Band gap, volume per atom and density of crystals of space group P2_1/m

We calculate the band gap, volume per atom and density of 19 crystals of space group P2_1/m with rev-vdW-DF2 in CP2K, and the following table reports the results. The formula of each crystal fixes its mean atomic mass, so this column is not a computed result.

| crystal | band gap (eV) | volume per atom (Å³) | density (g/cm³) | mean atomic mass (u) |
|---|---|---|---|---|
| V2O5 | 1.46 | 11.553 | 3.734 | 26.0 |
| BaZrAl2O6 | 2.18 | 14.182 | 4.432 | 37.9 |
| TiNi | 0.00 | 13.590 | 6.510 | 53.3 |
| HfTiN2Cl2 | 1.15 | 17.955 | 5.014 | 54.2 |
| PbSeO3 | 2.75 | 16.515 | 6.720 | 66.8 |
| ReMoS4 | 0.00 | 18.033 | 6.298 | 68.4 |
| HfS3 | 1.16 | 20.097 | 5.674 | 68.7 |
| Si4Sb3Br3 | 0.00 | 30.366 | 3.923 | 71.7 |
| NiPdGe2 | 0.00 | 15.351 | 8.394 | 77.6 |
| ZrTiTeSe3 | 0.00 | 25.038 | 5.567 | 83.9 |
| TiMoTeSe3 | 0.00 | 22.728 | 6.190 | 84.7 |
| Ge2TeSe | 0.51 | 26.897 | 5.430 | 88.0 |
| PtSnSe2S2 | 0.29 | 22.907 | 6.474 | 89.3 |
| Ge4Sb3Br3 | 0.00 | 29.931 | 4.968 | 89.6 |
| HfTiTeSe3 | 0.00 | 24.959 | 6.552 | 98.5 |
| Sn2TeSe | 0.52 | 31.628 | 5.828 | 111.0 |
| TiW | 0.00 | 16.031 | 12.001 | 115.9 |
| NbBiTe4 | 0.00 | 31.361 | 7.168 | 135.4 |
| Pb2TeSe | 0.53 | 33.220 | 7.760 | 155.2 |

- The volume per atom and the mean atomic mass largely move together: where the volume per atom is larger, the mean atomic mass is usually higher too.
- Compare Si4Sb3Br3 with TiW. The volume per atom of Si4Sb3Br3 is larger (30.366 Å³ against 16.031 Å³), while its mean atomic mass is lower (71.7 u against 115.9 u).
- The mean volume per atom is 14.083 Å³ among the 3 crystals that contain oxygen and 23.756 Å³ among the others.
- For the volume per atom, Pb2TeSe marks the upper end of the table at 33.220 Å³, and V2O5 marks the lower end at 11.553 Å³.

These calculations leave open whether each of the crystals can actually be made, and some are known only on paper.